### Point defects in crystals that contain sodium compared by gap between filled and empty levels and defect formation energy

For 10 point defects in crystals that contain sodium we calculated gap between filled and empty levels and defect formation energy with PBE, using VASP, and collected the results in the table.

| crystal | crystal structure | defect | gap between filled and empty levels (eV) | defect formation energy (eV) |
|---|---|---|---|---|
| NaAlO2 | R-3m | Al vacancy, +1.2% biaxial strain in the (0001) plane, cell of 27 atoms | 0.00 | 11.2 |
| NaSb3F10 | P6_3 | F vacancy (site 2 of 4), cell of 27 atoms | 1.05 | 4.7 |
| KNaSb2O6 | R3 | Na vacancy, cell of 39 atoms | 0.00 | 4.6 |
| Na6BrCl5 | Cmmm | Na vacancy (site 3 of 4), cell of 23 atoms | 0.00 | 4.6 |
| RbNaH2O2 | Pm | O vacancy (5-fold site), +1% biaxial strain in the (001) plane, cell of 35 atoms | 2.79 | 3.6 |
| NaLaSeO | R3m | Se vacancy, cell of 27 atoms | 0.87 | 3.5 |
| Na2TaNbO6 | R3 | Ta interstitial, cell of 41 atoms | 0.57 | 3.3 |
| NaCl | rock salt | O interstitial, cell of 33 atoms | 3.42 | 1.2 |
| Na2LiGaAs2 | Cmce | Li-on-Na antisite (site 2 of 2), cell of 24 atoms | 0.66 | 0.1 |
| NaLiTaNbO6 | R3 | Li interstitial, cell of 41 atoms | 0.00 | -0.5 |

We see no clear relation between the defect formation energy and the gap between filled and empty levels here. Here the defects carry no charge, and their energies refer to exchange of atoms with the pure elements.